The table below lists the density of states near the Fermi level, Fermi velocity and mean nearest-neighbour distance of 17 crystals of two elements, as I calculated them with rMS-RPBEl in VASP.

\begin{tabular}{lrrr}
\hline
crystal & DOS within 0.2 eV of the Fermi level (states/eV per atom) & mean Fermi velocity (×10⁵ m/s) & mean nearest-neighbour distance (Å) \\
\hline
Cu2O (antifluorite) & 1.47 & 1.1 & 2.223 \\
MnSi (CsCl type) & 0.96 & 4.0 & 2.403 \\
Pt2Si (I4/mmm) & 0.25 & 10.4 & 2.465 \\
FeNi3 (Cu3Au type) & 0.64 & 3.8 & 2.484 \\
NbS (NiAs type) & 0.65 & 5.7 & 2.519 \\
TiSi2 (I4/mmm) & 0.71 & 4.7 & 2.622 \\
NbSi2 (I4/mmm) & 0.30 & 7.0 & 2.679 \\
NbAu2 (P6/mmm) & 0.32 & 6.3 & 2.695 \\
TiSi (CsCl type) & 1.44 & 2.6 & 2.697 \\
PtRh3 (I4/mmm) & 1.38 & 4.3 & 2.703 \\
PtRu (WC type) & 1.32 & 3.7 & 2.705 \\
Pt3W (I4/mmm) & 0.68 & 4.3 & 2.739 \\
TaRh (P4/mmm) & 0.74 & 6.3 & 2.780 \\
NbW (Cmmm) & 0.63 & 7.4 & 2.783 \\
GeSn2 (fluorite) & 0.40 & 9.6 & 2.991 \\
YAs (CsCl type) & 0.47 & 3.9 & 3.103 \\
GdZn (CsCl type) & 0.71 & 4.2 & 3.110 \\
\hline
\end{tabular}

In these data the mean nearest-neighbour distance shows no clear dependence on the Fermi velocity. Of the crystals listed, GdZn has the largest mean nearest-neighbour distance (3.110 Å) and Cu2O the smallest mean nearest-neighbour distance (2.223 Å).